Crystals that contain palladium: mean nearest-neighbour distance and formation energy

The mean nearest-neighbour distance and formation energy of 10 crystals that contain palladium were calculated with HSE06 in the unnamed code and are tabulated below.

\begin{tabular}{lrrr}
\hline
crystal & structure & mean nearest-neighbour distance (Å) & formation energy (eV/atom) \\
\hline
AuPd5C2 & C2 & 2.05 & 0.1968 \\
InAu4Pd7 & P-43m & 2.67 & 0.1493 \\
TiPd3Si8 & Pm-3m & 2.51 & -0.1446 \\
Pd2B & I4/mcm & 2.32 & -0.1753 \\
Cu4PdSn & C2 & 2.67 & -0.1857 \\
CuAuPdSn2 & P3m1 & 2.69 & -0.2613 \\
Pd3RuSi8 & Pm-3m & 2.44 & -0.3280 \\
Al5Pd & I4/mcm & 2.60 & -0.3829 \\
PdGe & Pnma & 2.50 & -0.5728 \\
AlCuPd2 & P4/mmm & 2.63 & -0.7634 \\
\hline
\end{tabular}

Here formation energy gives no clear indication of mean nearest-neighbour distance. The mean nearest-neighbour distance ranges from 2.05 Å for AuPd5C2 to 2.69 Å for CuAuPdSn2.